Listed here are 6 crystals of space group I-4m2 together with their minimum optical phonon frequency, c-axis lattice thermal conductivity at 300 K, volume per atom and maximum zone-centre phonon frequency without LO shift, which were obtained from PBEsol calculations in Quantum ESPRESSO.

| crystal | min. optical phonon at Γ (cm⁻¹) | c-axis lattice thermal conductivity at 300 K (W/(m K)) | volume per atom (Å³) | max. phonon at Γ, no LO shift (cm⁻¹) |
|---|---|---|---|---|
| Al2GaN3 | 209.3 | 74 | 10.788 | 767.27 |
| AlGa2N3 | 172.0 | 84 | 11.078 | 735.00 |
| Al2InN3 | 155.6 | 51 | 11.957 | 716.28 |
| Ga2InN3 | 121.6 | 56 | 12.660 | 644.55 |
| Al2BAs3 | 80.8 | 26 | 19.626 | 582.18 |
| Al2InAsP2 | 77.6 | 17 | 22.773 | 418.42 |

Among these crystals, Al2InAsP2 has the largest volume per atom, 22.773 Å³, and Al2GaN3 the smallest volume per atom, 10.788 Å³. If the table is arranged by volume per atom, the minimum optical phonon frequency follows precisely the reverse order throughout. A mean volume per atom of 11.509 Å³ is found for the 3 entries that contain gallium, while the remaining entries give 18.119 Å³.